**Values of density of states near the Fermi level and net spin moment per atom for crystals that contain titanium**

Here you'll find 7 crystals that contain titanium. For each, the density of states near the Fermi level and net spin moment per atom were calculated with WC in SIESTA. These calculations start from structures that were relaxed with r2SCAN beforehand.

```
crystal             structure  DOS within 0.2 eV of the Fermi level (states/eV per atom)  net moment per atom (μB)
Ti2Ta2Cu5Ag              P4mm                                                        0.7                     0.056
Ti2Cu5AgMo2              P4mm                                                        0.5                     0.053
TiFeNiPt                 P4mm                                                        0.9                     0.682
TiVO3        cubic perovskite                                                        0.8                     0.600
Ti2Nb2Cu5Ag              P4mm                                                        0.7                     0.056
Ti2Cu5AgW2               P4mm                                                        0.5                     0.050
SrTiBi2O6              P4/mmm                                                        0.6                     0.192
```

There is a general tendency here: the net spin moment per atom is mostly larger where the density of states near the Fermi level is higher. Not every pair fits. The density of states near the Fermi level of Ti2Ta2Cu5Ag is higher than that of SrTiBi2O6 (0.7 states/eV per atom against 0.6 states/eV per atom), and still the net spin moment per atom of Ti2Ta2Cu5Ag is smaller (0.056 μB against 0.192 μB). On average, the net spin moment per atom is 0.054 μB for the 4 crystals that contain copper and 0.491 μB for the rest. At 0.682 μB, the net spin moment per atom of TiFeNiPt is the largest net spin moment per atom here. The smallest net spin moment per atom is that of Ti2Cu5AgW2, at 0.050 μB.